This section collects minimum direct gaps for 8 crystals that contain strontium. The values are results of AM05 calculations carried out with Quantum ESPRESSO. The geometries were taken from an earlier relaxation with PBE. Note on the table: the mean atomic mass follows from the formula and is not an output of the calculations.

```
crystal,mean atomic mass (u),minimum direct gap (eV)
SrHfO3 (cubic perovskite),62.82,3.992
Sr2ZrHfO6 (P4/mmm),54.09,3.521
Sr2HfTiO6 (Fm-3m),49.76,2.475
Sr2HfTiO6 (Amm2),49.76,3.163
Sr3ZrSn2O9 (Cmmm),49.03,2.551
SrLi2Ta2O7 (I4/mmm),47.95,2.571
BaSrTi2O6 (Pm),41.67,2.609
Sr2CaTi2O7 (I4mm),35.25,2.167
```

At the upper end of the minimum direct gap column stands SrHfO3 with 3.992 eV. At the lower end stands Sr2CaTi2O7 with 2.167 eV. There is a general tendency for the minimum direct gap to be larger in crystals whose mean atomic mass is higher. Not every pair follows the rule. For Sr2HfTiO6 (Fm-3m) the mean atomic mass is 49.76 u and for BaSrTi2O6 it is 41.67 u, yet the minimum direct gap of Sr2HfTiO6 (Fm-3m) (2.475 eV) is smaller than that of BaSrTi2O6 (2.609 eV). The mean minimum direct gap is 2.474 eV for the crystals outside the group of 4 that contain hafnium, and 3.288 eV within that group.

Whether each of these crystals can be made is not answered by calculations of this type, and some exist only on paper.